Calculations with WC in FLEUR MaX-R8.1 supply the densities of states near the Fermi level of the 11 crystals of three elements gathered in the following table. All structures had first been relaxed with r2SCAN. Unlike the other columns, the mean atomic mass comes from the formula, not from the calculations.

| crystal | structure | mean atomic mass (u) | DOS within 0.2 eV of the Fermi level (states/eV per atom) |
|---|---|---|---|
| TaInS2 | P6_3/mmc | 90.0 | 0.38 |
| In4AgAu | P4/mmm | 127.4 | 0.38 |
| Cu4AuSn | F-43m | 95.0 | 0.36 |
| TaVCo6 | P-6m2 | 73.2 | 0.91 |
| Zr2InC | P6_3/mmc | 77.3 | 0.29 |
| NiPtSi2 | Pmn2_1 | 77.5 | 0.29 |
| InSnO4 | I-4m2 | 49.6 | 1.16 |
| Be4InAu3 | R3 | 92.7 | 0.23 |
| TaW4Mo3 | Cmmm | 150.5 | 0.47 |
| Nb6InSn | Pm-3 | 98.9 | 1.53 |
| TaNiGe | P6_3mc | 104.1 | 0.48 |

At the top of the range in density of states near the Fermi level stands Nb6InSn with 1.53 states/eV per atom, while Be4InAu3, with 0.23 states/eV per atom, sits at the bottom. Within this set, knowing the mean atomic mass gives no clear indication of the density of states near the Fermi level. The 3 crystals that contain tin have a mean density of states near the Fermi level of 1.02 states/eV per atom, the others one of 0.43 states/eV per atom.